# Calculated effective hole mass and band gap of crystals that contain bismuth

PBE+D3(BJ) calculations in GPAW 26.7.0 give the effective hole mass and band gap of the 11 crystals that contain bismuth listed here. The mean atomic mass follows directly from each formula.

| crystal | hole mass (mₑ) | mean atomic mass (u) | band gap (eV) |
|---|---|---|---|
| BiSe2 (C2/m) | 0.22 | 122.31 | 0.582 |
| Bi2TeSe2 (R-3m) | 0.14 | 140.70 | 0.514 |
| KYTaBiO6 (P4mm) | 1.11 | 61.39 | 1.547 |
| BiSbTeSe2 (P2/m) | 0.12 | 123.26 | 0.312 |
| Bi2SeS2 (Pm) | 0.29 | 112.21 | 0.460 |
| BiS2 (C2/m) | 0.31 | 91.03 | 0.987 |
| BiSbSe2I2 (P2_1/m) | 1.12 | 123.75 | 1.255 |
| Bi4TeS5 (C2/m) | 0.34 | 112.38 | 0.612 |
| Bi2SeSCl2 (Pmc2_1) | 0.94 | 99.98 | 1.702 |
| Bi4TeSe2S3 (Cm) | 0.26 | 121.76 | 0.429 |
| Bi2Te2S (R3m) | 0.15 | 141.04 | 0.581 |

BiSbSe2I2 has the largest effective hole mass, 1.12 mₑ, and BiSbTeSe2 the smallest, 0.12 mₑ. In most cases, the crystals with the larger effective hole mass also have the larger band gap. One exception is Bi2SeS2. Its effective hole mass is larger than that of BiSe2, 0.29 mₑ against 0.22 mₑ, but its band gap is smaller, 0.460 eV against 0.582 eV.